CP2K 2026.2 was used with LDA to calculate the band gap and lattice parameter a of the 9 crystals of space group P-4m2 that contain arsenic tabulated below.

| crystal | band gap (eV) | a (Å) |
|---|---|---|
| GaAl3As4 | 1.485 | 3.9850 |
| Ga6AsP5 | 1.338 | 3.8463 |
| Al3InAs4 | 1.289 | 4.0546 |
| Al2Ga4As3P3 | 1.184 | 3.9024 |
| AlGaIn2As4 | 0.238 | 4.1235 |
| ZnSnAs2 | 0.000 | 4.1086 |
| InBAs2 | 0.000 | 3.7089 |
| In4Sb3As | 0.000 | 4.4999 |
| AlGa2AsN4 | 0.000 | 3.1930 |

At 4.4999 Å, the lattice parameter a of In4Sb3As is the largest in the table, whereas that of AlGa2AsN4, at 3.1930 Å, is the smallest. The band gap of a crystal here gives little indication of its lattice parameter a.